For each of 14 point defects in crystals that contain nitrogen, maximum shift of a host atom and outward shift of the neighbours are given. These were obtained with PET-OMat-S, run in UPET 0.3.1.

| crystal | crystal structure | defect | max. shift of a host atom (Å) | mean outward shift of neighbours (Å) |
|---|---|---|---|---|
| TaNb2N3 | P-62m | Nb-on-Ta antisite, cell of 36 atoms | 0.017 | 0.02 |
| Ga5InN6 | Cm | N vacancy (site 2 of 6), cell of 35 atoms | 0.026 | 0.01 |
| ZrN | rock salt | N vacancy, cell of 53 atoms | 0.058 | 0.06 |
| GaAlN2 | P3m1 | Al-on-Ga antisite (site 2 of 3), cell of 48 atoms | 0.061 | -0.05 |
| Sc2Al3In3N8 | Cmm2 | In-on-Sc antisite (site 1 of 2), cell of 32 atoms | 0.073 | 0.06 |
| HfTi4N5 | C2/m | N vacancy (next to 1 Hf and 5 Ti), cell of 29 atoms | 0.092 | 0.07 |
| ZrHf3C3N | Pmmm | C vacancy (next to 6 Hf), cell of 31 atoms | 0.099 | 0.09 |
| HfTiN2 | P2/m | Hf vacancy (site 2 of 2), cell of 23 atoms | 0.101 | 0.09 |
| Y2Sc2AlN5 | Cm | N vacancy (next to 1 Al), cell of 29 atoms | 0.109 | 0.06 |
| Ge5SnN8 | Pm | Ge vacancy (site 1 of 5), cell of 27 atoms | 0.179 | -0.02 |
| Al3InN4 | P3m1 | In vacancy (site 2 of 2), cell of 47 atoms | 0.236 | 0.08 |
| AlGa2N3 | Imm2 | Al vacancy, cell of 29 atoms | 0.253 | 0.23 |
| Y2AlGa2InN6 | P1 | Y vacancy (site 1 of 2), cell of 35 atoms | 0.318 | 0.20 |
| B2AsN | P-4m2 | As-on-N antisite, cell of 32 atoms | 0.375 | 0.37 |

A tendency is seen: as the maximum shift of a host atom rises, the outward shift of the neighbours mostly rises with it. Against this trend, the outward shift of the neighbours of the Ge vacancy in Ge5SnN8 (-0.02 Å) is smaller than that of the N vacancy in ZrN (0.06 Å), even though the maximum shift of a host atom of the Ge vacancy in Ge5SnN8 (0.179 Å) is larger than that of the N vacancy in ZrN (0.058 Å). Of all entries, the As-on-N antisite in B2AsN has the largest outward shift of the neighbours (0.37 Å) and the Al-on-Ga antisite in GaAlN2 the smallest (-0.05 Å).